The following table gives density of states near the Fermi level, mean nearest-neighbour distance and density for 6 crystals of three elements. The values were obtained with LDA, as implemented in Quantum ESPRESSO.

```json
[
  {"crystal": "CoPdSi", "structure": "P6_3/mmc", "DOS within 0.2 eV of the Fermi level (states/eV per atom)": 0.57, "mean nearest-neighbour distance (Å)": 2.38, "density (g/cm³)": 9.10},
  {"crystal": "HfVSi2", "structure": "Pmmm", "DOS within 0.2 eV of the Fermi level (states/eV per atom)": 0.70, "mean nearest-neighbour distance (Å)": 2.61, "density (g/cm³)": 8.29},
  {"crystal": "SrCdO2", "structure": "P4/mmm", "DOS within 0.2 eV of the Fermi level (states/eV per atom)": 0.11, "mean nearest-neighbour distance (Å)": 2.27, "density (g/cm³)": 6.48},
  {"crystal": "BSbN2", "structure": "P-6m2", "DOS within 0.2 eV of the Fermi level (states/eV per atom)": 0.40, "mean nearest-neighbour distance (Å)": 1.91, "density (g/cm³)": 5.77},
  {"crystal": "BAsC2", "structure": "Pmm2", "DOS within 0.2 eV of the Fermi level (states/eV per atom)": 0.02, "mean nearest-neighbour distance (Å)": 1.74, "density (g/cm³)": 5.06},
  {"crystal": "LiNi2P2", "structure": "I4/mmm", "DOS within 0.2 eV of the Fermi level (states/eV per atom)": 0.48, "mean nearest-neighbour distance (Å)": 2.30, "density (g/cm³)": 5.02}
]
```

HfVSi2 shows the highest density of states near the Fermi level in the table, 0.70 states/eV per atom, while BAsC2 shows the lowest, 0.02 states/eV per atom. Crystals with a larger mean nearest-neighbour distance mostly have a higher density of states near the Fermi level as well. The tendency fails for SrCdO2 and BSbN2. Although SrCdO2 has the larger mean nearest-neighbour distance, 2.27 Å against 1.91 Å, its density of states near the Fermi level of 0.11 states/eV per atom is lower than the 0.40 states/eV per atom of BSbN2. For SrCdO2 and LiNi2P2, the mean nearest-neighbour distance is 2.27 Å and 2.30 Å, nearly the same, whereas the density of states near the Fermi level is 0.11 states/eV per atom and 0.48 states/eV per atom.